Computed effective electron mass and mean nearest-neighbour distance for a set of crystals of space group Pmm2 that contain phosphorus

For 11 crystals of space group Pmm2 that contain phosphorus, the effective electron mass and mean nearest-neighbour distance were calculated with r2SCAN using VASP, and the results are given below.

```
crystal      electron mass (mₑ)  mean nearest-neighbour distance (Å)
In4AsP3                   0.056                               2.5672
Al3Ga3As2P4               0.357                               2.3849
AlIn5As2P4                0.079                               2.5053
In3As2P                   0.027                               2.5976
AlIn3SbP3                 0.093                               2.5396
Al4AsP3                   0.306                               2.3796
MgZnPI                    0.345                               2.4767
Na4P3C4N                  1.212                               1.8567
GaBAsP                    0.268                               2.1482
Al3SbAsP                  0.271                               2.4430
In3AsP2                   0.050                               2.5728
```

Crystals with a larger mean nearest-neighbour distance tend to have a smaller effective electron mass. Against this tendency, the effective electron mass of MgZnPI (0.345 mₑ) is larger than that of GaBAsP (0.268 mₑ), even though the mean nearest-neighbour distance of MgZnPI (2.4767 Å) is larger than that of GaBAsP (2.1482 Å). Averaged over the 5 crystals that contain indium, the effective electron mass is 0.061 mₑ. For the other crystals the average is 0.460 mₑ. Of all entries, Na4P3C4N has the largest effective electron mass, at 1.212 mₑ, and In3As2P the smallest, at 0.027 mₑ.